The table lists the density and minimum direct gap of 9 crystals that contain fluorine, calculated with rev-vdW-DF2 in VASP.

```
crystal              density (g/cm³)  minimum direct gap (eV)
PbIF (P4/nmm)                  7.363                      1.7
Sn4AsClF4 (Cm)                 5.178                      0.6
TiSb2O6F2 (P-3m1)              4.535                      1.4
AsF5 (I4/m)                    3.662                      3.8
TiAs2O6F2 (P-3m1)              3.538                      2.3
CaF2 (Pnma)                    3.505                      7.8
Rb2CdCl2F2 (P4/mmm)            3.488                      3.7
SrSiS2F2 (Pmn2_1)              2.978                      2.7
HF (Cmc2_1)                    1.925                      7.8
```

In most cases, a crystal with a higher density has a smaller minimum direct gap. AsF5 runs against this: its density is higher than that of SrSiS2F2 (3.662 g/cm³ against 2.978 g/cm³), yet its minimum direct gap is larger (3.8 eV against 2.7 eV). The density hardly separates CaF2 from Rb2CdCl2F2 (3.505 g/cm³ against 3.488 g/cm³), while the minimum direct gap does (7.8 eV against 3.7 eV).

Some of these crystals exist only on paper, and calculations of this kind do not show which of them can be made.